Crystals that contain bismuth: density and volume per atom

The table lists the density and volume per atom of 7 crystals that contain bismuth, calculated with PET-OMAD-S in UPET. The mean atomic mass is not a calculated result. It follows from the formula.

```
crystal,mean atomic mass (u),density (g/cm³),volume per atom (Å³)
Pt2Bi3Sb (P2_1),189.8,12.8,24.6
SnBi (rock salt),163.8,8.9,30.6
PdBi (NiAs type),157.7,11.9,22.1
Sr5Bi3 (P6_3/mcm),133.1,5.9,37.2
Al3GaBi4 (P-43m),123.3,6.4,32.0
BiS (rock salt),120.5,8.0,25.1
TiAlBi2O6 (R-3),58.9,8.6,11.4
```

The largest volume per atom belongs to Sr5Bi3, at 37.2 Å³. The smallest volume per atom belongs to TiAlBi2O6, at 11.4 Å³. In most cases, the density is lower where the volume per atom is larger. Pt2Bi3Sb runs against this: its volume per atom is larger than that of TiAlBi2O6 (24.6 Å³ against 11.4 Å³), yet its density is higher (12.8 g/cm³ against 8.6 g/cm³). The larger volume per atom of Pt2Bi3Sb is outweighed by its heavier atoms, 189.8 u on average against 58.9 u for TiAlBi2O6. That is why Pt2Bi3Sb is denser.